## Band gap, effective hole mass, density and volume per atom: crystals of space group P3m1

Here are 9 crystals of space group P3m1. The band gap, effective hole mass, density and volume per atom in each row come from PBEsol calculations run in the unnamed code.

| crystal | band gap (eV) | hole mass (mₑ) | density (g/cm³) | volume per atom (Å³) |
|---|---|---|---|---|
| YGa2In3N6 | 0.56 | 1.22 | 7.688 | 11.823 |
| Zn2Pb2TeSe2S | 0.54 | 0.50 | 6.087 | 29.422 |
| Al4GaIn7N12 | 0.47 | 0.21 | 5.942 | 13.383 |
| Zn4TeSe3 | 0.48 | 0.24 | 5.479 | 23.718 |
| CaZnCd2O4 | 0.56 | 0.55 | 5.364 | 15.259 |
| ScAl2Ga3As6 | 0.82 | 0.26 | 4.455 | 23.535 |
| Ga3InP4 | 0.83 | 0.26 | 4.350 | 21.373 |
| Si5SnC6 | 0.64 | 0.60 | 4.088 | 11.210 |
| Mg3Cd3SeS5 | 1.18 | 0.43 | 3.716 | 24.186 |

- Crystals with a higher density mostly have a smaller band gap.
- YGa2In3N6 and Zn4TeSe3 go against this. YGa2In3N6 has the higher density, 7.688 g/cm³ to 5.479 g/cm³, while its band gap of 0.56 eV is larger than the 0.48 eV of Zn4TeSe3.
- Averaged over the 3 crystals that contain zinc, the band gap is 0.53 eV. Over the remaining ones it is 0.75 eV.
- The band gap ranges from 0.47 eV for Al4GaIn7N12 up to 1.18 eV for Mg3Cd3SeS5.

PBEsol usually gives band gaps smaller than the measured values.